# Young's moduli of crystals that contain gallium

Listed: 12 crystals that contain gallium, with their Young's moduli from PET-MAD-S 1.6 calculations in UPET. The mean atomic mass follows directly from the formula and was not calculated.

```
crystal        structure  Young's modulus (GPa)  mean atomic mass (u)
LiGa               Fd-3m                   91.3                 38.33
Al2Ga2InSb5          R3m                   64.6                 91.70
Ga3In3AsP5          P3m1                   93.7                 65.29
Al5GaSb4As2           Pm                   80.1                 70.13
Al2Ga2PN3             Pm                  221.6                 33.30
AlGaSbAs              Cm                   85.7                 73.35
GaIn3BiP3           Pmm2                   74.5                 89.51
Sc2Al3GaIn2N8       C2/m                  351.9                 36.39
Ga3InSb4           P-43m                   64.9                101.38
GaBAsP              P3m1                  166.5                 46.61
AlGa7SbAs5P2          Pm                  101.0                 67.09
Li2GaAu            F-43m                   75.0                 70.14
```

Sc2Al3GaIn2N8 has the highest Young's modulus in the table, 351.9 GPa, and Al2Ga2InSb5 the lowest, 64.6 GPa. The Young's modulus tends to be lower where the mean atomic mass is higher. AlGa7SbAs5P2 and LiGa go against this. AlGa7SbAs5P2 has the higher mean atomic mass (67.09 u against 38.33 u), yet its Young's modulus is higher: 101.0 GPa against 91.3 GPa. Average Young's modulus of the 5 crystals that contain antimony: 79.3 GPa. Of the others: 153.5 GPa.